**Calculated Fermi velocity and density of states near the Fermi level for crystals of three elements**

For 12 crystals of three elements, the table gives the Fermi velocity and density of states near the Fermi level as calculated in VASP at the LDA level. Structure relaxation was done separately, with r2SCAN, before these runs. The mean atomic mass is not a calculated result. It follows directly from the formula.

```
crystal                mean Fermi velocity (×10⁵ m/s)  DOS within 0.2 eV of the Fermi level (states/eV per atom)  mean atomic mass (u)
NiPtSi2 (P4mm)                                   5.59                                                      0.270                  77.5
Li2GaAu (F-43m)                                 10.27                                                      0.298                  70.1
AgPtBi2 (P-3m1)                                  7.46                                                      0.365                 180.2
LiTiO2 (R3m)                                     3.87                                                      0.394                  21.7
ZrMoC2 (P4/mmm)                                  6.17                                                      0.433                  52.8
NbRhIr2 (P4/mmm)                                 5.99                                                      0.438                 145.1
NbSiC2 (R3m)                                     3.30                                                      0.471                  36.3
Ca2GeSn (Amm2)                                   3.93                                                      0.498                  67.9
TiAlRu2 (P4/mmm)                                 3.89                                                      0.642                  69.2
ZrVC2 (R3m)                                      2.52                                                      0.647                  41.5
MnRhSb (half-Heusler)                            3.89                                                      0.648                  93.2
LaPtSn (half-Heusler)                            1.69                                                      1.865                 150.9
```

Li2GaAu has the highest Fermi velocity in the table, 10.27 ×10⁵ m/s, and LaPtSn has the lowest Fermi velocity, 1.69 ×10⁵ m/s. There is a tendency for the density of states near the Fermi level to be lower when the Fermi velocity is higher. Ca2GeSn and LiTiO2 go against this tendency. Ca2GeSn has the higher Fermi velocity (3.93 ×10⁵ m/s against 3.87 ×10⁵ m/s), yet its density of states near the Fermi level is higher: 0.498 states/eV per atom against 0.394 states/eV per atom.